**Work function and surface energy across films with (010) faces**

The table lists the work function and surface energy of 12 films with (010) faces, calculated with PBE in GPAW.

```
crystal       crystal structure    film  work function (eV)  surface energy (J/m²)
Ta2NbC3(010)               Immm   4.5 Å               3.317                   1.67
Sr2CuO3(010)               Immm   6.0 Å               3.468                   1.02
Ta5WC6(010)                Cmmm  13.4 Å               3.777                   1.45
CoAuSi2(010)             Pmc2_1  12.0 Å               4.340                   1.33
TiNbAl6(010)               C2/m   7.7 Å               4.350                   1.90
TiSi2(010)                 Fddd   4.1 Å               4.434                   1.88
TaNbN2(010)              Pmc2_1   5.7 Å               4.448                   1.65
RhSi(010)                P2_1/c   6.9 Å               4.584                   1.63
InS(010)                   Pnnm   5.3 Å               4.678                   0.64
NiCu2(010)                 Immm   7.2 Å               4.705                   1.74
PtSi(010)                  Pnma   5.5 Å               4.804                   1.40
PtGe(010)                  Pnma   3.7 Å               4.887                   0.68
```

The work function ranges from 3.317 eV for Ta2NbC3(010) to 4.887 eV for PtGe(010). No clear relation between work function and surface energy is evident in this table. Although their work function is almost equal, at 4.340 eV for CoAuSi2(010) and 4.350 eV for TiNbAl6(010), the two differ markedly in surface energy: 1.33 J/m² against 1.90 J/m².